Effective electron mass, effective hole mass and mean nearest-neighbour distance for a set of crystals that contain sodium

Below are the effective electron mass, effective hole mass and mean nearest-neighbour distance of 12 crystals that contain sodium. They come from LDA calculations in SIESTA.

```
crystal	structure	electron mass (mₑ)	hole mass (mₑ)	mean nearest-neighbour distance (Å)
NaCuO	I4/mmm	0.610	3.044	1.975
NaLiTa2O6	R3	2.352	2.323	1.971
NaLiMg2F6	Amm2	0.561	2.198	1.992
NaSiGeN3	Cm	0.416	1.570	1.844
Na3AsS3	R3c	0.947	1.316	2.510
NaAl2AgSe4	I-4	0.166	1.311	2.456
NaLi5Br2Cl4	C2/m	0.369	1.039	2.490
NaLi7Se4	P-43m	0.383	0.609	2.572
NaAs	P2_12_12_1	0.268	0.558	2.682
NaAlSe2	I-42d	0.204	0.521	2.496
CsNa2P	Heusler	0.296	0.274	3.205
CsNa2As	Heusler	0.075	0.192	3.264
```

- The mean nearest-neighbour distance largely runs against the effective hole mass. Crystals with a larger effective hole mass mostly show a smaller mean nearest-neighbour distance.
- NaCuO and NaSiGeN3 go against this trend. The effective hole mass of NaCuO is larger (3.044 mₑ against 1.570 mₑ). Yet its mean nearest-neighbour distance is larger: 1.975 Å against 1.844 Å.
- The largest mean nearest-neighbour distance in the table belongs to CsNa2As (3.264 Å). The smallest mean nearest-neighbour distance belongs to NaSiGeN3 (1.844 Å).